Calculated mean nearest-neighbour distance and Young's modulus: crystals of space group P4mm

The mean nearest-neighbour distance and Young's modulus in the following table are calculated values. They were obtained with PBE in VASP for 9 crystals of space group P4mm.

```
crystal      mean nearest-neighbour distance (Å)  Young's modulus (GPa)
Cs2Rb2BrCl3                                3.561                  17.91
CsRbICl                                    3.453                  10.96
Cs2Na2TeS                                  3.227                  22.65
K2Ca2AsP                                   3.039                  28.30
K2Na2PBr                                   3.030                  19.02
NiPtRu2                                    2.629                 350.04
Ba2ZrTiO6                                  2.196                 210.40
SrTi2PbO6                                  2.028                 107.94
ScAl2GaN4                                  2.022                 379.69
```

The mean nearest-neighbour distance ranges from 2.022 Å for ScAl2GaN4 to 3.561 Å for Cs2Rb2BrCl3. If you compare the Young's modulus and the mean nearest-neighbour distance column, you will see that a higher Young's modulus mostly goes with a smaller mean nearest-neighbour distance. One exception is NiPtRu2, whose Young's modulus of 350.04 GPa is higher than the 107.94 GPa of SrTi2PbO6, whilst its mean nearest-neighbour distance, 2.629 Å, is larger than 2.028 Å. Whether all of these crystals can be made is not something these calculations can show. Some exist only as computed structures.